We report the elastic constant C11 and Young's modulus of 13 crystals of three elements, calculated at the PBEsol level with VASP.

```
crystal   structure  C11 (GPa)  Young's modulus (GPa)
TaRh2Ir      P4/mmm      497.4                    469
YAl3O6          R-3      360.1                    246
Mg4ZnO5      I4/mmm      328.3                    277
Mg6HgO7      I4/mmm      296.4                    193
LuPO4      I4_1/amd      293.9                    188
Ti2NbAl3      P-3m1      211.2                    143
AlGa3P4       P-4m2      162.9                    128
Y2Ni3S2        R-3m      148.2                    111
Ba6GeO8       Fm-3m      141.5                    101
LiGa2Pd     Heusler      111.9                     90
Li6SeS2      I4/mmm       81.5                     74
InAgSe2       I-42d       65.6                     39
Hg4TeSe3      P-43m       58.6                     37
```

The data show a tendency for elastic constant C11 to be higher where Young's modulus is higher. This does not hold for Mg4ZnO5 and YAl3O6: Mg4ZnO5 has the higher Young's modulus (277 GPa against 246 GPa), but its elastic constant C11 is lower (328.3 GPa against 360.1 GPa). The 3 crystals that contain selenium have a mean elastic constant C11 of 68.6 GPa, the others 255.2 GPa. We find the lowest elastic constant C11 for Hg4TeSe3, 58.6 GPa, and the highest for TaRh2Ir, 497.4 GPa.